# How crystals of the WC type compare: mean nearest-neighbour distance and lattice parameter c

CP2K was used to compute the mean nearest-neighbour distance and lattice parameter c of 15 crystals of the WC type with optB88-vdW. The table collects the results.

```
crystal  mean nearest-neighbour distance (Å)  c (Å)
WC                                      2.21  2.845
TaN                                     2.23  2.892
NbN                                     2.25  2.898
WN                                      2.20  2.908
GaP                                     2.64  3.194
WP                                      2.47  3.218
TiS                                     2.49  3.229
TaP                                     2.55  3.335
NbS                                     2.55  3.351
NbP                                     2.56  3.352
TaAs                                    2.64  3.489
WSi                                     2.53  3.497
NbAs                                    2.65  3.505
CuRu                                    2.65  4.384
RuMo                                    2.75  4.459
```

The mean nearest-neighbour distance ranges from 2.20 Å for WN up to 2.75 Å for RuMo. In most cases, the crystal with the larger lattice parameter c also has the larger mean nearest-neighbour distance. WSi and GaP go against the trend. The lattice parameter c is 3.497 Å for WSi and 3.194 Å for GaP. But the mean nearest-neighbour distance is 2.53 Å for WSi and 2.64 Å for GaP, so it is smaller for WSi.